This table contains 12 crystals that contain oxygen. Their density and band gap were computed in CP2K with LDA. With LDA, volumes are usually slightly underestimated compared with measurement, and densities are therefore slightly too high.

| crystal | density (g/cm³) | band gap (eV) |
|---|---|---|
| Si3Sb4O12 (I-43d) | 4.92 | 3.82 |
| Mg3ZnO4 (Pmmm) | 4.51 | 2.83 |
| YCuO2 (R-3m) | 5.22 | 2.67 |
| LaCuO2 (R-3m) | 5.56 | 2.40 |
| CuScO2 (R-3m) | 4.77 | 2.16 |
| Cs2HgO2 (I4/mmm) | 6.28 | 2.06 |
| KYSn2O6 (Amm2) | 6.04 | 1.62 |
| Cd2Sn3O8 (C2/m) | 6.85 | 1.19 |
| CdSnO3 (C2/m) | 6.91 | 0.47 |
| AlGaO3 (cubic perovskite) | 5.18 | 0.00 |
| InCuO2 (P4mm) | 7.59 | 0.00 |
| ZnFeO2 (P4/mmm) | 6.73 | 0.00 |

Crystals with a larger band gap tend to have a lower density. An exception is found in Cs2HgO2 and AlGaO3: the band gap of Cs2HgO2 is larger (2.06 eV against 0.00 eV), yet its density is higher (6.28 g/cm³ against 5.18 g/cm³).